In the following table, 10 selenium interstitials in crystals that contain selenium are compared by their maximum shift of a host atom and defect formation energy, as calculated with PET-OMat-S in UPET.

```
crystal	crystal structure	defect	max. shift of a host atom (Å)	defect formation energy (eV)
Zn2Cd4Se3S3	P3m1	Se interstitial, cell of 37 atoms	1.26	1.431
SnPbSeS	R3m	Se interstitial, cell of 29 atoms	1.17	1.573
CuGeAsSe	R3m	Se interstitial, cell of 29 atoms	1.25	1.589
AlAgSe2	I-42d	Se interstitial, cell of 33 atoms	1.44	1.623
Sn3TeSeS	P3m1	Se interstitial, cell of 25 atoms	1.11	1.702
MnSe	Immm	Se interstitial, +2% biaxial strain in the (11-20) plane, cell of 37 atoms	1.14	1.858
CuRh2Se4	spinel	Se interstitial, cell of 29 atoms	1.28	1.895
VCu3Se4	P-43m	Se interstitial, cell of 33 atoms	1.10	2.057
Al2Se3	R3	Se interstitial, cell of 31 atoms	1.77	2.468
CdSe	wurtzite	Se interstitial, cell of 37 atoms	1.31	2.662
```

Among these crystals, the Se interstitial in Al2Se3 shows the largest maximum shift of a host atom (1.77 Å), while the Se interstitial in VCu3Se4 shows the smallest (1.10 Å). Knowing the maximum shift of a host atom of a crystal in this table gives little indication of its defect formation energy.

All defects considered are neutral. Their energies are given for atoms exchanged with the pure elements.